Formation energy and density in crystals that contain tungsten, computed values

Using the unnamed code with r2SCAN, formation energy and density were calculated for 12 crystals that contain tungsten. The table gives the results.

```
crystal   structure  formation energy (eV/atom)  density (g/cm³)
Pd4W           I4/m                      -0.078            13.68
IrWO4        P2_1/c                      -1.491            11.03
Hf3W3C5N       P31m                      -0.363            14.09
VWO4         P2_1/m                      -2.262             7.34
Pt4W           I4/m                      -0.277            21.04
Zr2VWO8        Cmmm                      -2.995             6.26
NbWO4       P-42_1m                      -2.407             8.21
W7Mo          P-4m2                       0.105            17.83
Hf2V2WMo       C2/m                      -0.124            12.01
WC             P3m1                       0.466            12.85
WSi       CsCl type                       0.212            12.57
AlWSe2S2       Cmmm                      -0.558             5.79
```

Crystals with a higher formation energy mostly have a higher density as well, though not in every case. Not every pair fits. WC has 0.466 eV/atom for the formation energy and Pt4W has -0.277 eV/atom, but the density of WC (12.85 g/cm³) is lower than that of Pt4W (21.04 g/cm³). The 4 crystals that contain oxygen have a mean formation energy of -2.289 eV/atom. The others average -0.077 eV/atom. Of all entries, WC has the highest formation energy (0.466 eV/atom) and Zr2VWO8 the lowest (-2.995 eV/atom).